### Crystals that contain mercury and their density of states near the Fermi level, density, volume per atom and formation energy

Here we look at 10 crystals that contain mercury. For each one, PBE calculations in VASP gave the density of states near the Fermi level, density, volume per atom and formation energy shown in the table.

| crystal | structure | DOS within 0.2 eV of the Fermi level (states/eV per atom) | density (g/cm³) | volume per atom (Å³) | formation energy (eV/atom) |
|---|---|---|---|---|---|
| K2HgSnCl6 | P4/mmm | 0.07 | 3.13 | 32.370 | −1.252 |
| VInHg2As4 | I-4 | 0.29 | 6.56 | 27.404 | 0.074 |
| ZnGaHgSb2 | P2/m | 0.44 | 7.19 | 26.745 | 0.139 |
| HgPbBiAs | R3m | 0.49 | 7.78 | 36.904 | 0.184 |
| KHg4As3 | P4/mmm | 0.36 | 8.18 | 27.049 | −0.013 |
| GaHg | P2_13 | 0.45 | 9.65 | 23.254 | 0.095 |
| GaHg2 | P-62m | 0.38 | 10.59 | 24.620 | 0.069 |
| TaHgO3 | cubic perovskite | 0.31 | 10.81 | 13.202 | −1.843 |
| Cu2Hg | CdI2 type | 0.30 | 11.38 | 15.943 | 0.259 |
| HgPd | P2_13 | 0.43 | 13.57 | 18.783 | −0.083 |

HgPbBiAs has the largest volume per atom, 36.904 Å³, and TaHgO3 the smallest, 13.202 Å³. As a rule, the higher the density, the smaller the volume per atom, though not without exceptions. One pair that goes against it is HgPbBiAs (density 7.78 g/cm³, volume per atom 36.904 Å³) and VInHg2As4 (density 6.56 g/cm³, volume per atom 27.404 Å³). HgPbBiAs has the higher density, yet its volume per atom is larger. The heavier atoms of HgPbBiAs decide the matter. With a mean atomic mass of 172.9 u against 108.3 u, HgPbBiAs is denser than VInHg2As4 despite its larger volume per atom. With PBE, volumes are usually a little larger than measured, which makes the densities a little too low.